# Defect formation energy and gap between filled and empty levels of sulfur vacancies

This covers 9 sulfur vacancies. For each one the table gives defect formation energy and gap between filled and empty levels, calculated with PBE+D3(BJ) in VASP.

<table>
<tr><th>crystal</th><th>crystal structure</th><th>defect</th><th>defect formation energy (eV)</th><th>gap between filled and empty levels (eV)</th></tr>
<tr><td>WMoTeS3</td><td>P3m1</td><td>S vacancy (site 5 of 6), cell of 35 atoms</td><td>3.49</td><td>0.000</td></tr>
<tr><td>Mo2Se3S</td><td>P-3m1</td><td>S vacancy, cell of 35 atoms</td><td>3.49</td><td>0.000</td></tr>
<tr><td>Mo4Te3S5</td><td>Cm</td><td>S vacancy (site 5 of 5), cell of 23 atoms</td><td>3.39</td><td>0.092</td></tr>
<tr><td>W3MoSeS7</td><td>P3m1</td><td>S vacancy (site 7 of 7), cell of 47 atoms</td><td>3.36</td><td>0.239</td></tr>
<tr><td>Ga4Te3S</td><td>P3m1</td><td>S vacancy, cell of 31 atoms</td><td>3.33</td><td>0.060</td></tr>
<tr><td>TiSnSeS3</td><td>P3m1</td><td>S vacancy (site 3 of 3), cell of 23 atoms</td><td>2.46</td><td>0.000</td></tr>
<tr><td>SnSeS</td><td>P3m1</td><td>S vacancy, cell of 26 atoms</td><td>1.81</td><td>0.303</td></tr>
<tr><td>GaS</td><td>P6_3/mmc</td><td>S vacancy, +1% biaxial strain in the (0001) plane, cell of 31 atoms</td><td>1.75</td><td>0.493</td></tr>
<tr><td>BiSCl</td><td>Pnma</td><td>S vacancy, cell of 23 atoms</td><td>1.71</td><td>1.552</td></tr>
</table>

There is a rough inverse trend. A higher defect formation energy mostly comes with a smaller gap between filled and empty levels. It doesn't hold for every pair. The S vacancy in Mo4Te3S5 has a defect formation energy of 3.39 eV and the S vacancy in TiSnSeS3 one of 2.46 eV. Still, the gap between filled and empty levels of the S vacancy in Mo4Te3S5 (0.092 eV) is larger than that of the S vacancy in TiSnSeS3 (0.000 eV). The defects are neutral. Their energies are for atoms exchanged with the pure elements.